## A look at elastic constant C13, shear modulus, elastic constant C11 and Debye temperature in crystals that contain scandium

Here are 12 crystals that contain scandium with their elastic constant C13, shear modulus, elastic constant C11 and Debye temperature. Every value comes from a PET-OMAD-S calculation run in UPET.

```
crystal             C13 (GPa)  shear modulus (GPa)  C11 (GPa)  elastic Debye temperature (K)
ScSnSe2I (I-4m2)           29                 9.58      45.45                         152.35
ScTe (NiAs type)           67                26.04      87.23                         242.30
ScAlP2 (R-3m)              71                50.85     176.53                         509.87
ScAu4 (I4/m)              122                46.16     184.67                         219.74
ScPO4 (I4_1/amd)          114                83.71     274.46                         720.81
Sc2Al2GaN5 (R3m)           94                66.99     282.77                         602.81
YScInN3 (I4mm)            119               104.47     319.12                         575.22
YScInN3 (P3m1)             93                98.06     335.34                         557.52
Sc3GaIn3N7 (R3m)           94               111.40     351.72                         598.68
Y2Sc2AlN5 (I4/mmm)         87               136.73     367.02                         747.71
ScGaN2 (R-3m)             107                97.49     424.52                         629.47
SrScB4C4 (P4/m)            35               102.45     470.74                         805.35
```

No crystal in the table exceeds the elastic constant C11 of SrScB4C4, at 470.74 GPa, and none falls below that of ScSnSe2I, at 45.45 GPa. Here elastic constant C11 and shear modulus go hand in hand. Where the elastic constant C11 is higher, the shear modulus is usually higher too.

ScGaN2 and YScInN3 (I4mm) go against this trend. ScGaN2 has the higher elastic constant C11 (424.52 GPa against 319.12 GPa), yet its shear modulus is lower, at 97.49 GPa against 104.47 GPa. Among the 6 crystals that contain nitrogen, the mean elastic constant C11 is 346.75 GPa. The remaining crystals average 206.51 GPa.

Whether all of these crystals can be made remains an open question that calculations of this kind do not answer, and some exist only on paper.